**Table of outward shift of the neighbours, maximum shift of a host atom and density of states near the Fermi level for point defects in crystals that contain tantalum**

I calculated the outward shift of the neighbours, maximum shift of a host atom and density of states near the Fermi level of 10 point defects in crystals that contain tantalum with LDA in the unnamed code, and the table below lists the results.

```
crystal     crystal structure                                                      defect  mean outward shift of neighbours (Å)  max. shift of a host atom (Å)  DOS within 0.4 eV of the Fermi level (states/eV per atom)
TaC                   WC type                                Ta vacancy, cell of 35 atoms                                  0.17                          0.182                                                      0.570
TaNbRu6                  C2/m                                Ta vacancy, cell of 31 atoms                                 -0.08                          0.105                                                      1.099
Hf3TaNb2N6               P3m1                  Nb vacancy (site 2 of 2), cell of 47 atoms                                  0.06                          0.083                                                      0.332
Ta4GeC3                 P-43m                                Ta vacancy, cell of 63 atoms                                  0.11                          0.506                                                      0.417
TaNbC2                  P-6m2         C vacancy (next to 2 Nb and 3 Ta), cell of 47 atoms                                 -0.02                          0.106                                                      0.367
TaRe                     Cmmm                                Re vacancy, cell of 31 atoms                                 -0.01                          0.048                                                      0.551
BaTaNb2O6                Amm2                                Nb vacancy, cell of 29 atoms                                  0.91                          2.179                                                      0.216
HfTa2C3                  Immm                                Hf vacancy, cell of 29 atoms                                  0.03                          0.102                                                      0.242
TiTaAl2                  C2/m  Al vacancy (next to 4 Al, 5 Ta and 3 Ti), cell of 35 atoms                                 -0.02                          0.060                                                      0.648
TaNbN2                   Imm2                                Ta vacancy, cell of 31 atoms                                  0.12                          0.141                                                      0.222
```

Of all entries, the Nb vacancy in BaTaNb2O6 comes out with the largest outward shift of the neighbours (0.91 Å), while the Ta vacancy in TaNbRu6 has the smallest (-0.08 Å). On the whole, the outward shift of the neighbours is larger where the maximum shift of a host atom is larger. Compare the Ta vacancy in TaNbRu6 with the Re vacancy in TaRe: the first has the larger maximum shift of a host atom (0.105 Å against 0.048 Å) and still the smaller outward shift of the neighbours (-0.08 Å against -0.01 Å). The C vacancy in TaNbC2 and the Nb vacancy in Hf3TaNb2N6 are another exception: the C vacancy in TaNbC2 has the larger maximum shift of a host atom (0.106 Å against 0.083 Å), yet its outward shift of the neighbours is smaller (-0.02 Å against 0.06 Å).